### Distance to the site's neighbours and change in volume per atom of point defects in crystals that contain niobium

Calculated distance to the site's neighbours and change in volume per atom of 15 point defects in crystals that contain niobium. Method PET-MAD-S 1.6, program UPET 0.3.1.

```
crystal     crystal structure                                                               defect  mean distance to neighbours (Å)  change in volume (%)
NbN                   WC type                                                             5.56% Zn                            2.267                 -0.95
TaNb3Co8                P-4m2                                           Hf-doped, cell of 24 atoms                            2.824                  0.69
ZrTi3Nb2N6             P4/mmm                                                              8.33% C                            2.150                  0.43
TaNb3AsP3                Pmm2                                                              16.7% S                            2.541                 -0.43
NbS                 NiAs type                                            W-doped, cell of 48 atoms                            2.510                 -0.31
NbAs                   I4_1md                                                               25% Mo                            2.596                 -2.14
Nb3Al                   Pm-3n                                           Zr-doped, cell of 32 atoms                            3.062                  0.80
NbSi2C3                    R3                                            B-doped, cell of 24 atoms                            2.029                  1.29
NbSiC2                     Pm                                                               20% Ta                            2.154                 -0.15
Nb4AsP3                    C2                                                               25% Hf                            2.609                  2.56
Ta4NbC5                  R-3m                                                              8.33% W                            2.224                 -0.55
Nb3Sn                   Pm-3n                                                               25% Zn                            2.874                 -1.96
NbRu3              Cu3Au type                                                             8.33% Co                            2.701                 -1.37
NbMo3C2N2                P3m1  S-doped, +1.2% biaxial strain in the (0001) plane, cell of 32 atoms                            2.370                  1.26
Nb2AsP                     Pc                                            W-doped, cell of 32 atoms                            2.547                 -0.65
```

No clear link between change in volume per atom and distance to the site's neighbours appears here. Distance to the site's neighbours is largest for Zr-doped Nb3Al (3.062 Å) and smallest for B-doped NbSi2C3 (2.029 Å).